The table lists the mean nearest-neighbour distance, density and minimum optical phonon frequency of 6 crystals that contain protactinium, which we calculate with r2SCAN in the unnamed plane-wave code.

```
crystal             mean nearest-neighbour distance (Å)  density (g/cm³)  min. optical phonon at Γ (cm⁻¹)
PaIr3 (Cu3Au type)                                 2.87            19.99                            127.3
PaInRu2 (Heusler)                                  2.88            12.37                            108.6
PaYO4 (I4_1/amd)                                   2.30             8.26                            137.6
PaBr4 (I4_1/amd)                                   2.84             5.69                             14.6
PaNa3F8 (I4/mmm)                                   2.25             4.72                             59.9
PaCl4 (I4_1/amd)                                   2.68             4.58                             27.2
```

In most cases, the crystal with the higher density also has the larger mean nearest-neighbour distance. The tendency does not hold for PaIr3 and PaInRu2. With a density of 19.99 g/cm³, PaIr3 exceeds PaInRu2 (12.37 g/cm³) in this respect, but its mean nearest-neighbour distance of 2.87 Å is smaller than that of PaInRu2, which is 2.88 Å. The largest mean nearest-neighbour distance belongs to PaInRu2, with 2.88 Å. At the other end, the mean nearest-neighbour distance of PaNa3F8 is smallest, with 2.25 Å.